Results for point defects in crystals that contain indium: defect formation energy and outward shift of the neighbours

The table lists defect formation energy and outward shift of the neighbours for 13 point defects in crystals that contain indium. We compute all values with PBEsol in the unnamed plane-wave code.

| crystal | crystal structure | defect | defect formation energy (eV) | mean outward shift of neighbours (Å) |
|---|---|---|---|---|
| In5As2P2N | R3m | In vacancy (site 5 of 5), cell of 29 atoms | 3.44 | -0.37 |
| In7As6P | R3 | In vacancy (site 1 of 3), cell of 27 atoms | 3.55 | -0.34 |
| AlGaIn3Sb5 | R3m | Ga-on-Sb antisite (site 4 of 5), cell of 40 atoms | 1.32 | -0.17 |
| AlIn4Sb2P3 | R3m | Al-on-In antisite (site 2 of 4), cell of 30 atoms | -0.27 | -0.13 |
| Ga3In3As5P | R3 | P-on-In antisite (site 2 of 3), cell of 24 atoms | 1.67 | -0.10 |
| Al2In2P3N | P3m1 | N vacancy, cell of 31 atoms | 0.66 | -0.04 |
| GaInO3 | Cm | Ga-on-In antisite (6-fold site), cell of 30 atoms | -0.74 | -0.03 |
| In3AsP2 | P3m1 | As-on-In antisite (next to 3 As and 1 P), cell of 24 atoms | 1.60 | -0.02 |
| GaInAs2 | R3m | As-on-In antisite, cell of 28 atoms | 1.50 | -0.02 |
| AlGaInP3 | C2 | Ga-on-Al antisite (site 1 of 2), cell of 36 atoms | 0.36 | 0.00 |
| GaInN2 | P3m1 | N vacancy (next to 3 Ga and 1 In), cell of 35 atoms | 2.57 | 0.03 |
| InCl | Cmcm | In vacancy, cell of 23 atoms | 0.68 | 0.11 |
| Ga4InCu3O8 | Pmm2 | In-on-Ga antisite (site 1 of 2), cell of 32 atoms | 1.54 | 0.11 |

We find no clear link between the defect formation energy and the outward shift of the neighbours for these crystals. Mean defect formation energy: 2.35 eV for the 5 crystals that contain arsenic, 0.77 eV for all others.